Each row of the table belongs to one of 6 sheets that contain tin and gives energy above the bulk, mean nearest-neighbour distance and minimum direct gap, calculated with optB88-vdW in CP2K 2026.2.

\begin{tabular}{lrrrr}
\hline
crystal & form & energy above the bulk (J/m²) & mean nearest-neighbour distance (Å) & minimum direct gap (eV) \\
\hline
PtSnSe4 & 2 layers & 0.381 & 2.5949 & 0.893 \\
Zr2PtSnS8 & single layer & 0.432 & 2.4891 & 0.907 \\
BaSnPCl & single layer & 0.333 & 2.9214 & 1.268 \\
SnS2 & 2 layers & 0.392 & 2.6258 & 1.645 \\
ZrSnS4 & single layer & 0.408 & 2.5794 & 0.725 \\
Hf2SnS6 & 2 layers & 0.386 & 2.5362 & 1.451 \\
\hline
\end{tabular}

A tendency is clear: where the energy above the bulk is higher, the mean nearest-neighbour distance is mostly smaller. Compare SnS2 with PtSnSe4: SnS2 has the higher energy above the bulk, 0.392 J/m² against 0.381 J/m², and still its mean nearest-neighbour distance (2.6258 Å) is larger than that of PtSnSe4 (2.5949 Å). Looking at the mean nearest-neighbour distance alone, the range runs from 2.4891 Å for Zr2PtSnS8 to 2.9214 Å for BaSnPCl.